The table below lists formation energy, shear modulus and transverse speed of sound for 21 crystals of space group Pm-3m, calculated with PET-OMAD-S in UPET.

| crystal | formation energy (eV/atom) | shear modulus (GPa) | transverse speed of sound (km/s) |
|---|---|---|---|
| TiTa3C4 | -0.80 | 165.3 | 3.7 |
| Ta4C3N | -0.80 | 152.0 | 3.2 |
| NaLi3H4 | -0.33 | 22.4 | 4.7 |
| GaCd3N | 0.45 | 15.0 | 1.4 |
| Rb4IBr3 | -1.77 | 6.5 | 1.4 |
| Rb3NaBr4 | -1.75 | 7.8 | 1.5 |
| CuAg3Br4 | -0.29 | 10.1 | 1.2 |
| Sr3CaS4 | -2.19 | 33.8 | 3.1 |
| Y4Se3S | -1.92 | 30.2 | 2.3 |
| Si4Ge3Sn | 0.28 | 35.0 | 2.6 |
| Lu3ZrP4 | -1.40 | 46.5 | 2.4 |
| Cd3SnS4 | -0.52 | 32.0 | 2.3 |
| K8TeSe3 | -1.06 | 8.0 | 1.8 |
| Sc3PbSe4 | -1.24 | 30.5 | 2.2 |
| Zr4As3N | -1.01 | 61.4 | 3.0 |
| LaSc3As4 | -1.28 | 34.9 | 2.6 |
| Pb4TeS3 | -0.44 | 23.8 | 1.7 |
| NaLi3Br4 | -1.63 | 16.9 | 2.2 |
| Ti3AlN4 | -1.73 | 179.6 | 5.9 |
| Ta3NbC4 | -0.68 | 148.9 | 3.4 |
| ScZr3N4 | -2.04 | 155.2 | 4.8 |

A higher shear modulus mostly goes together with a higher transverse speed of sound in this table. Lu3ZrP4 and NaLi3H4 do not follow the tendency. The shear modulus is 46.5 GPa for Lu3ZrP4 and 22.4 GPa for NaLi3H4, so higher for Lu3ZrP4, while the transverse speed of sound of Lu3ZrP4 (2.4 km/s) is lower than that of NaLi3H4 (4.7 km/s). For the 4 entries that contain bromine, the mean transverse speed of sound comes to 1.6 km/s. The rest of the table averages 3.0 km/s. The transverse speed of sound ranges from 1.2 km/s for CuAg3Br4 to 5.9 km/s for Ti3AlN4.